The table lists band gap, electron affinity and ionisation energy for 13 films with (110) faces, all calculated at the PBEsol level with SIESTA.

| crystal | crystal structure | film | band gap (eV) | electron affinity (eV) | ionisation energy (eV) |
|---|---|---|---|---|---|
| HgS(110) | zinc blende | 4.2 Å | 1.65 | 3.78 | 5.4 |
| Mg5Zn5Te6S4(110) | – | 11 Å, S at the surface | 1.64 | 3.80 | 5.4 |
| ZrPtSn2Te8(110) | – | 11 Å, Zr at the surface | 0.24 | 4.59 | 4.8 |
| MgZnO2(110) | P4/mmm | 10.5 Å | 1.49 | 2.94 | 4.4 |
| ScAlN2(110) | P4/mmm | 17.2 Å | 0.98 | 2.58 | 3.6 |
| Ga5As2P3(110) | – | 10 Å, As at the surface | 0.77 | 4.21 | 5.0 |
| ZnTe(110) | zinc blende | 10.7 Å | 1.98 | 3.23 | 5.2 |
| Na2PtH6(110) | Fm-3m | 10.2 Å | 3.53 | 2.51 | 6.0 |
| Sc2GaN3(110) | I4/mmm | 8.8 Å | 1.04 | 2.68 | 3.7 |
| Na2ClF(110) | P4/mmm | 13.3 Å | 5.16 | 1.38 | 6.5 |
| MgSiN2(110) | I-42d | 8.1 Å | 2.57 | 2.64 | 5.2 |
| BiVO4(110) | I4_1/amd | 10.3 Å | 2.40 | 5.12 | 7.5 |
| GaBi(110) | zinc blende | 9.0 Å | 0.15 | 3.76 | 3.9 |

At 7.5 eV, the ionisation energy of BiVO4(110) is the highest in the set, while ScAlN2(110) sits at the bottom with 3.6 eV. Broadly, where the ionisation energy is higher, the band gap is larger too. Compare ZrPtSn2Te8(110) with Sc2GaN3(110). The ionisation energy of ZrPtSn2Te8(110) is 4.8 eV, that of Sc2GaN3(110) 3.7 eV, and yet the band gap of ZrPtSn2Te8(110) (0.24 eV) is smaller than that of Sc2GaN3(110) (1.04 eV). Likewise for HgS(110) against MgSiN2(110): the ionisation energy of HgS(110) is higher, 5.4 eV against 5.2 eV, yet its band gap is smaller, 1.65 eV against 2.57 eV. The 3 crystals that contain nitrogen have a mean ionisation energy of 4.2 eV. The others average 5.4 eV.